Using LDA calculations run in SIESTA 5.4.2, the formation energy, density and band gap were determined for 12 crystals that contain zinc. The results are shown below. Of the quantities in the table, the mean atomic mass is the one that follows from the formula rather than from a calculation.

```
crystal             formation energy (eV/atom)  density (g/cm³)  band gap (eV)  mean atomic mass (u)
Zn4GaCuO6 (P2/m)                         -1.59            7.202            0.0                    41
MnZn2O3 (Imm2)                           -1.63            5.575            0.0                    39
LiZnGe (P6_3mc)                          -0.18            5.283            0.0                    48
ZnCd3Pt3Sn (Pmm2)                        -0.19           13.729            0.0                   138
ZnPbS2 (I4/mcm)                          -0.67            7.022            0.0                    84
NaScZn4P4 (P2/m)                         -0.51            4.478            0.0                    45
ZnCdSiO4 (Imma)                          -2.06            6.023            1.3                    39
ZnCd2S3 (C2)                             -0.76            4.811            1.4                    64
CdZnS2 (F-43m)                           -0.77            4.681            1.5                    60
MgZn6O7 (C2/m)                           -1.92            6.710            1.6                    38
ZnCdMo2O8 (P2)                           -2.23            6.129            2.1                    41
ZnCdSe2O6 (P2_1/c)                       -1.27            6.141            3.2                    43
```

Here the density varies without any evident dependence on the formation energy.

It should be kept in mind that such calculations say nothing about whether each of these crystals can be made. Some are known only on paper.